Results for crystals that contain aluminium: maximum zone-centre phonon frequency without LO shift, Young's modulus and elastic constant C33

Calculations with GFN1-xTB in tblite provided the maximum zone-centre phonon frequency without LO shift, Young's modulus and elastic constant C33 of the 12 crystals that contain aluminium collected in the following table. Of the quantities listed, the mean atomic mass alone is taken from the formula and not from the calculations.

| crystal | structure | max. phonon at Γ, no LO shift (cm⁻¹) | Young's modulus (GPa) | C33 (GPa) | mean atomic mass (u) |
|---|---|---|---|---|---|
| AlB3P2N2 | R3m | 869.2 | 242.09 | 371.14 | 19 |
| Al3Ga3SbP5 | P3m1 | 458.4 | 80.35 | 144.79 | 47 |
| Al3GaIn2P6 | P3m1 | 396.5 | 82.96 | 144.27 | 47 |
| AlInP2 | P3m1 | 371.8 | 76.38 | 136.37 | 51 |
| Al3In4P7 | R3m | 390.0 | 74.58 | 122.88 | 54 |
| Al2In3P5 | R3m | 390.3 | 74.10 | 118.26 | 55 |
| Al4GaAs5 | R3m | 366.4 | 73.93 | 114.73 | 55 |
| Al2GaAs3 | P3m1 | 348.5 | 74.32 | 113.54 | 58 |
| Al2Ga2SbAs3 | R3m | 338.5 | 67.59 | 107.88 | 67 |
| AlGa2As2P | I-4m2 | 352.2 | 81.53 | 90.68 | 58 |
| Al3Ga4As6P | I-4m2 | 392.4 | 78.52 | 85.80 | 60 |
| Al3Ga2As4N | I-4m2 | 387.2 | 72.39 | 71.53 | 53 |

A higher mean atomic mass is, for the most part, accompanied by a lower elastic constant C33. One deviation concerns Al2GaAs3 and Al3Ga2As4N. The mean atomic mass is higher for Al2GaAs3, at 58 u against 53 u, but the elastic constant C33 of Al2GaAs3, 113.54 GPa, is higher than that of Al3Ga2As4N, 71.53 GPa. The 8 crystals that contain gallium have a mean elastic constant C33 of 109.15 GPa, while the remaining crystals have a mean of 187.16 GPa.